For 9 crystals that contain boron, the table gives the extinction coefficient at 193 nm, refractive index at 589 nm, band gap and density as calculated with HSE06 in VASP.

```
crystal        structure  extinction coefficient at 193 nm  refractive index at 589 nm  band gap (eV)  density (g/cm³)
BAs          zinc blende                               2.4                       2.984           1.85            5.246
CuBS2              I-42d                               1.8                       2.650           2.77            4.070
CuBSe2             I-42d                               1.8                       2.848           2.41            5.687
CuBSeS               P-4                               1.8                       2.749           2.59            4.963
CuBSeS        I2_12_12_1                               1.8                       2.757           2.58            4.968
Al3B3SbP2N3         P31m                               1.6                       2.827           1.33            3.830
BP           zinc blende                               1.3                       2.896           1.97            3.008
ScB3N4             P-43m                               0.6                       2.319           4.24            3.576
Mg3BN3            P4/mmm                               0.5                       2.094           1.32            2.808
```

The extinction coefficient at 193 nm ranges from 0.5 for Mg3BN3 to 2.4 for BAs. Crystals with a higher density tend to have a higher extinction coefficient at 193 nm as well, though not without exception. CuBSe2 and BAs go against this tendency: CuBSe2 has the higher density of the two (5.687 g/cm³ against 5.246 g/cm³), yet its extinction coefficient at 193 nm, 1.8, is lower than that of BAs, 2.4. A mean extinction coefficient at 193 nm of 0.9 is found for the 3 crystals that contain nitrogen, compared with 1.8 for the rest.